## Computed maximum shift of a host atom and gap between filled and empty levels for point defects in crystals that contain oxygen

Calculations with LDA in SIESTA were carried out for 12 point defects in crystals that contain oxygen. The resulting maximum shift of a host atom and gap between filled and empty levels are summarized in the table.

```
crystal    crystal structure                                                               defect  max. shift of a host atom (Å)  gap between filled and empty levels (eV)
HfSnO4                  Cmmm                                  Sn-on-Hf antisite, cell of 24 atoms                           0.02                                     2.009
SiO2                P4_2/mnm                                          O vacancy, cell of 23 atoms                           0.08                                     3.737
SnO2                P4_2/mnm                                          O vacancy, cell of 23 atoms                           0.09                                     0.977
ScTaO4                    Pc                            O vacancy (site 2 of 4), cell of 23 atoms                           0.10                                     0.611
Na4SnO3                   Cc                            O vacancy (site 2 of 3), cell of 31 atoms                           0.20                                     0.485
K2SnO3                  Pnma                                          K vacancy, cell of 23 atoms                           0.28                                     0.000
SrBi2O6                P-31m                                          O vacancy, cell of 26 atoms                           0.43                                     0.642
ZrO2                    Ccce  Zr vacancy, +2% biaxial strain in the (110) plane, cell of 23 atoms                           0.44                                     0.140
Si3SnO8                 Cmmm                  O vacancy (next to 2 Si and 1 Sn), cell of 23 atoms                           0.57                                     2.800
MgZn2O3               Cmc2_1                                     O interstitial, cell of 25 atoms                           1.00                                     1.815
Mg2ZnCdO4               P3m1                                    Zn interstitial, cell of 33 atoms                           1.20                                     0.536
Zn4SiGeO8                I-4                                    Zn interstitial, cell of 29 atoms                           2.25                                     1.415
```

The maximum shift of a host atom is largest for the Zn interstitial in Zn4SiGeO8 (2.25 Å) and smallest for the Sn-on-Hf antisite in HfSnO4 (0.02 Å). No clear relation between gap between filled and empty levels and maximum shift of a host atom is apparent in this table.